Here are band gap and mean nearest-neighbour distance for 6 crystals that contain tungsten. The calculations used PBEsol+U and were carried out in VASP 6.6.1.

```
crystal	structure	band gap (eV)	mean nearest-neighbour distance (Å)
WO3	P4/nmm	0.4	1.834
WMoO6	Fm-3m	0.3	1.894
WMoO6	P4mm	0.3	1.813
WMoO6	P4/mmm	0.2	1.896
WSeO2	P4/mmm	0.0	2.043
TiWO4	I-4m2	0.0	1.961
```

The mean nearest-neighbour distance ranges from 1.813 Å for WMoO6 (P4mm) to 2.043 Å for WSeO2. A larger band gap tends to go with a smaller mean nearest-neighbour distance. Compare WO3 with WMoO6 (P4mm). The band gap of WO3, 0.4 eV, is larger than the 0.3 eV of WMoO6 (P4mm). The mean nearest-neighbour distance of WO3, 1.834 Å, is larger than the 1.813 Å of WMoO6 (P4mm). This goes against the tendency.